**Table of effective hole mass and band gap for crystals of space group P-3m1**

I ran PW91 calculations in FLEUR on 8 crystals of space group P-3m1 to get their effective hole mass and band gap. The table gives the results. The crystal structures were relaxed beforehand with PBEsol, not with the method used here. Unlike the other columns, the mean atomic mass needs no calculation, since the formula fixes it.

```
crystal    hole mass (mₑ)  band gap (eV)  mean atomic mass (u)
YGaN2                 0.4          0.364                 46.66
YInN2                 0.5          0.830                 57.94
MgAl2C2               0.6          1.761                 20.46
LuScGa2O6             1.2          2.676                 45.54
KTlI2                 1.1          2.903                124.32
La2SO2                1.6          3.087                 68.38
KTlBr2                1.1          3.192                100.82
KTlCl2                1.2          3.688                 78.59
```

Crystals with a larger band gap mostly have a larger effective hole mass as well, though not without exceptions. Compare KTlBr2 with LuScGa2O6: the first has the larger band gap (3.192 eV against 2.676 eV) and still the smaller effective hole mass (1.1 mₑ against 1.2 mₑ). I find the band gap decreasing at every step of the series KTlCl2 3.688 eV, KTlBr2 3.192 eV, KTlI2 2.903 eV. For the 3 entries that contain potassium, the mean band gap comes to 3.261 eV, compared with 1.744 eV for all others. In this set the band gap is smallest for YGaN2 (0.364 eV) and largest for KTlCl2 (3.688 eV).

With PW91, the calculated band gaps usually come out smaller than the measured values.